The calculations used LAK in VASP 6.6.1 and cover 13 films that contain gallium. For each, the table gives the band gap and ionisation energy. Before these calculations, the structures were relaxed with PBE, which is a different method.

```
crystal              crystal structure                    film  band gap (eV)  ionisation energy (eV)
GaAlN2(11-20)                     P3m1                   9.5 Å            2.8                     6.1
GaN(10-10)                    wurtzite                  11.2 Å            2.0                     5.9
Al2GaAs2P(010)                    Imm2                  12.0 Å            1.7                     5.6
Al2Ga3N5(110)                        –  8 Å, Al at the surface            2.0                     5.6
Al3Ga2As5(11-20)                   R3m                   8.1 Å            1.6                     5.5
Al2Ga2InAs5(010)                    Cm                   8.2 Å            1.6                     5.4
AlGaIn2As4(010)                     Cm                   6.3 Å            0.8                     5.3
Ga2In3As5(100)                   I-4m2                   6.4 Å            0.7                     5.1
GaInSbAs(11-20)                   P3m1                   8.7 Å            1.4                     5.1
Ga3SbAs2(11-20)                   P3m1                   8.4 Å            1.2                     5.0
GaInSb2(11-20)                    P3m1                   9.1 Å            1.2                     4.9
Al3Ga3Bi2SbAs3(010)                 Cm                  12.8 Å            0.9                     4.6
CaGaGeH(11-20)                    P3m1                   6.2 Å            0.6                     4.2
```

Crystals with a larger band gap tend to have a higher ionisation energy as well. The tendency does not hold for Ga3SbAs2(11-20) and AlGaIn2As4(010). Although Ga3SbAs2(11-20) has a larger band gap, 1.2 eV compared with 0.8 eV, its ionisation energy of 5.0 eV is lower than the 5.3 eV of AlGaIn2As4(010).